The table covers 20 crystals of space group R3m that contain tin. Its columns give the mean nearest-neighbour distance, elastic constant C11, elastic constant C33 and minimum optical phonon frequency. Every value comes from a calculation with MACE-MPA-0 in MACE 0.3.16.

| crystal | mean nearest-neighbour distance (Å) | C11 (GPa) | C33 (GPa) | min. optical phonon at Γ (cm⁻¹) |
|---|---|---|---|---|
| SnPb4Te2Se3 | 3.14 | 68.77 | 56.19 | 12.67 |
| SnPbSeS | 2.99 | 71.63 | 58.13 | 25.00 |
| Cu2Ag3PdSn2 | 2.80 | 128.94 | 139.25 | 27.52 |
| Cd4SnTeS4 | 2.80 | 80.99 | 88.06 | 33.35 |
| Cu3Ag3Sn2 | 2.74 | 94.85 | 123.06 | 12.42 |
| CoCu2Ag3Sn2 | 2.74 | 127.84 | 127.92 | 23.84 |
| Ni3Ag3Sn2 | 2.68 | 153.65 | 129.27 | 31.28 |
| Zr2NiPtSn2 | 2.66 | 214.55 | 218.84 | 86.44 |
| Li4Au2SiSn | 2.63 | 125.49 | 131.14 | 47.51 |
| Co3Ag3Sn2 | 2.62 | 129.47 | 69.51 | 28.46 |
| NiCuAgSn | 2.62 | 165.31 | 113.76 | 33.32 |
| YNbNi2Sn2 | 2.57 | 200.02 | 185.41 | 98.79 |
| MgSnAsP | 2.52 | 83.52 | 67.25 | 74.27 |
| Si2Ge5Sn3 | 2.52 | 104.62 | 105.18 | 34.77 |
| Si9Sn5 | 2.50 | 112.96 | 121.71 | 31.28 |
| Si9Sn | 2.39 | 137.91 | 159.57 | 55.45 |
| ZnSnTeC | 2.23 | 79.27 | 113.30 | 48.49 |
| CdSnO3 | 2.17 | 128.26 | 202.59 | 93.10 |
| BaZrHfSnO6 | 2.17 | 235.70 | 201.48 | 49.96 |
| Si6SnC | 2.15 | 107.84 | 133.13 | 90.00 |

In most pairs of crystals, the one with the higher minimum optical phonon frequency has the smaller mean nearest-neighbour distance. Check Zr2NiPtSn2 and Si9Sn5 for yourself. Zr2NiPtSn2 has the higher minimum optical phonon frequency (86.44 cm⁻¹, against 31.28 cm⁻¹ for Si9Sn5), yet its mean nearest-neighbour distance (2.66 Å) is larger than that of Si9Sn5 (2.50 Å). Split the table in two. The 6 crystals that contain silver average 26.14 cm⁻¹ in minimum optical phonon frequency. The others average 55.79 cm⁻¹. The minimum optical phonon frequency is highest for YNbNi2Sn2 and lowest for Cu3Ag3Sn2. The values are 98.79 cm⁻¹ and 12.42 cm⁻¹.